Below are calculated values of elastic constant C44, bulk modulus and volume per atom for 11 crystals that contain nickel. All calculations used MACE-MPA-0 in MACE.

```
crystal    structure  C44 (GPa)  bulk modulus (GPa)  volume per atom (Å³)
In4NiCu         I422      18.90                  68                 19.39
Al6NiAg3       P-3m1      19.95                  86                 17.02
NiP4C3         I-42m      23.87                 120                 11.36
Ni2CuTe4      spinel      25.69                  64                 22.86
Ni3Cu3Sb2      P-4m2      46.33                 131                 13.73
V6NiCu          Pm-3      49.68                 134                 12.79
NiSiBi2O6         R3      60.08                 121                 11.60
NiCuIr          P3m1      78.00                 222                 12.68
MnFeNi9Pt       P3m1      80.26                 206                 11.64
MnInNi2      Heusler      88.79                 128                 14.03
Ni7Cu          Fm-3m     128.85                 200                 11.02
```

Of all entries, NiCuIr has the highest bulk modulus (222 GPa). The lowest belongs to Ni2CuTe4 (64 GPa). Sorting by bulk modulus shows a tendency: a higher bulk modulus is usually paired with a higher elastic constant C44. The tendency does not hold for Al6NiAg3 and Ni2CuTe4. Although Al6NiAg3 has the higher bulk modulus, 86 GPa against 64 GPa, its elastic constant C44 of 19.95 GPa is lower than the 25.69 GPa of Ni2CuTe4. Likewise, Ni3Cu3Sb2 and NiSiBi2O6 do not follow the tendency: although the bulk modulus of Ni3Cu3Sb2 (131 GPa) is higher than that of NiSiBi2O6 (121 GPa), the elastic constant C44 of Ni3Cu3Sb2 (46.33 GPa) is lower than that of NiSiBi2O6 (60.08 GPa).